Elastic constant C11 and c-axis Drude plasma energy of crystals that contain aluminium

The elastic constant C11 and c-axis Drude plasma energy shown here were obtained from PBE calculations in VASP for 8 crystals that contain aluminium.

| crystal | structure | C11 (GPa) | c-axis Drude plasma energy (eV) |
|---|---|---|---|
| TiAl3 | I4/mmm | 193.34 | 3.973 |
| TiAlN2 | P-4m2 | 329.17 | 2.638 |
| Al2PN | R-3m | 185.41 | 4.585 |
| Al2RhRu | P4/mmm | 333.08 | 5.593 |
| Al2RhIr | P4/mmm | 310.41 | 4.531 |
| AlCo2Ir | P4/mmm | 293.04 | 3.932 |
| Al2PtRh | P4/mmm | 200.08 | 4.302 |
| Al2CuIr | P4/mmm | 236.00 | 6.350 |

The highest c-axis Drude plasma energy in the table was found for Al2CuIr, at 6.350 eV, while the lowest c-axis Drude plasma energy was that of TiAlN2, at 2.638 eV. Across the table, the c-axis Drude plasma energy did not follow the elastic constant C11 in any clear way. Although the elastic constant C11 of TiAlN2 (329.17 GPa) was very close to that of Al2RhRu (333.08 GPa), the c-axis Drude plasma energy was clearly different: 2.638 eV for TiAlN2 and 5.593 eV for Al2RhRu.